## Fermi velocity and maximum atomic spin moment of crystals that contain nickel

I calculated the Fermi velocity and maximum atomic spin moment of 9 crystals that contain nickel with PBEsol, using FLEUR MaX-R8.1, and collected the results in the following table. The atomic positions and cell shapes came from an earlier relaxation with LDA. The mean atomic mass followed from the formula and was therefore not one of the calculated results.

```json
[
  {"crystal": "CoNiC2", "structure": "P4/mmm", "mean Fermi velocity (×10⁵ m/s)": 4.1, "max. spin moment of an atom (μB)": 0.7, "mean atomic mass (u)": 35},
  {"crystal": "MnNiAg2", "structure": "P4/mmm", "mean Fermi velocity (×10⁵ m/s)": 3.9, "max. spin moment of an atom (μB)": 3.7, "mean atomic mass (u)": 82},
  {"crystal": "CoNiCu2", "structure": "P4mm", "mean Fermi velocity (×10⁵ m/s)": 3.5, "max. spin moment of an atom (μB)": 1.6, "mean atomic mass (u)": 61},
  {"crystal": "MnFe2Ni", "structure": "P4/mmm", "mean Fermi velocity (×10⁵ m/s)": 2.5, "max. spin moment of an atom (μB)": 0.0, "mean atomic mass (u)": 56},
  {"crystal": "Ni2CuRh", "structure": "Cmmm", "mean Fermi velocity (×10⁵ m/s)": 2.4, "max. spin moment of an atom (μB)": 0.2, "mean atomic mass (u)": 71},
  {"crystal": "CoNi2Cu", "structure": "Cmmm", "mean Fermi velocity (×10⁵ m/s)": 2.4, "max. spin moment of an atom (μB)": 1.6, "mean atomic mass (u)": 60},
  {"crystal": "NiMoSi", "structure": "half-Heusler", "mean Fermi velocity (×10⁵ m/s)": 2.1, "max. spin moment of an atom (μB)": 0.6, "mean atomic mass (u)": 61},
  {"crystal": "ErNiSb", "structure": "half-Heusler", "mean Fermi velocity (×10⁵ m/s)": 0.4, "max. spin moment of an atom (μB)": 2.6, "mean atomic mass (u)": 116},
  {"crystal": "DyNiSb", "structure": "half-Heusler", "mean Fermi velocity (×10⁵ m/s)": 0.2, "max. spin moment of an atom (μB)": 4.8, "mean atomic mass (u)": 114}
]
```

DyNiSb came out with the largest maximum atomic spin moment, 4.8 μB, and MnFe2Ni with the smallest maximum atomic spin moment, 0.0 μB. When the crystals were compared, those with a larger maximum atomic spin moment mostly also had a higher mean atomic mass. CoNi2Cu and Ni2CuRh went against this. With 1.6 μB, CoNi2Cu had a larger maximum atomic spin moment than Ni2CuRh, which had 0.2 μB. Even so, the mean atomic mass of CoNi2Cu, 60 u, was lower than that of Ni2CuRh, 71 u.